Calculations with AM05 in SIESTA provided the volume per atom and density of states near the Fermi level of 18 crystals that contain carbon, which are presented in the following table. The column for mean atomic mass is derived from the chemical formulae rather than from the calculations.

| crystal | mean atomic mass (u) | volume per atom (Å³) | DOS within 0.2 eV of the Fermi level (states/eV per atom) |
|---|---|---|---|
| La6InCdC2 (P4/mmm) | 108.47 | 27.9 | 1.0 |
| V2C (CdI2 type) | 37.96 | 10.6 | 0.5 |
| Nb2C (CdI2 type) | 65.94 | 13.8 | 0.5 |
| Cu2C (Pnnm) | 46.37 | 10.4 | 0.5 |
| Na6SeC (R-3m) | 28.62 | 26.9 | 0.5 |
| WSiC2 (P3m1) | 58.99 | 11.5 | 0.4 |
| HfTaVC3 (Imm2) | 74.40 | 10.7 | 0.4 |
| TiMoCN (P3m1) | 42.46 | 10.0 | 0.4 |
| Ti4CN3 (Cmmm) | 30.69 | 9.5 | 0.4 |
| GeSn5C4 (R3m) | 71.42 | 18.6 | 0.3 |
| TaNbC (P3m1) | 95.29 | 13.7 | 0.3 |
| HfTiNb2C2N2 (P3m1) | 58.03 | 10.7 | 0.2 |
| Na6SeC (P-6m2) | 28.62 | 22.9 | 0.2 |
| ZrHfSiC (P4/mmm) | 77.45 | 15.6 | 0.2 |
| Si5Ge2C3 (R3m) | 32.17 | 15.4 | 0.2 |
| SiC (Cm) | 20.05 | 10.5 | 0.2 |
| Na6CS (R-3m) | 22.75 | 19.9 | 0.2 |
| WC (WC type) | 97.93 | 10.3 | 0.1 |

No clear relation between volume per atom and density of states near the Fermi level is apparent in this table. For Cu2C the volume per atom is 10.4 Å³, for WC it is 10.3 Å³, practically the same. Their density of states near the Fermi level, however, is 0.5 states/eV per atom and 0.1 states/eV per atom respectively.